# Films with (11-20) faces: calculated surface energy and mean nearest-neighbour distance

Calculations with SevenNet-l3i5, run in SevenNet 0.13.0, gave the surface energy and mean nearest-neighbour distance of 10 films with (11-20) faces, which are listed in the table.

```
crystal         crystal structure    film  surface energy (J/m²)  mean nearest-neighbour distance (Å)
GaInSb2(11-20)               P3m1   4.4 Å                    0.3                                2.698
WN(11-20)                 WC type  14.3 Å                    1.6                                2.147
MgZnO2(11-20)                 R3m   6.5 Å                    1.1                                1.926
ZnSiAsP(11-20)                R3m   5.8 Å                    0.3                                2.334
Ti2S2O(11-20)               P-6m2   5.0 Å                    1.0                                2.153
Li2HfF6(11-20)              P-31m   7.5 Å                    0.9                                1.917
Zn2TeSe(11-20)                R3m   8.4 Å                    0.2                                2.490
Al2AsP(11-20)                P3m1   9.8 Å                    0.7                                2.381
PdTeSe(11-20)                P3m1   9.9 Å                    0.4                                2.531
TaNbCN(11-20)                 R3m   6.3 Å                    2.1                                2.106
```

Of the crystals in the table, GaInSb2(11-20) had the largest mean nearest-neighbour distance, at 2.698 Å, and Li2HfF6(11-20) the smallest mean nearest-neighbour distance, at 1.917 Å. A higher surface energy tended to go with a smaller mean nearest-neighbour distance in this set. The tendency did not hold for WN(11-20) and Li2HfF6(11-20). Although the surface energy of WN(11-20) was higher (1.6 J/m², compared with 0.9 J/m²), its mean nearest-neighbour distance came out larger (2.147 Å, compared with 1.917 Å).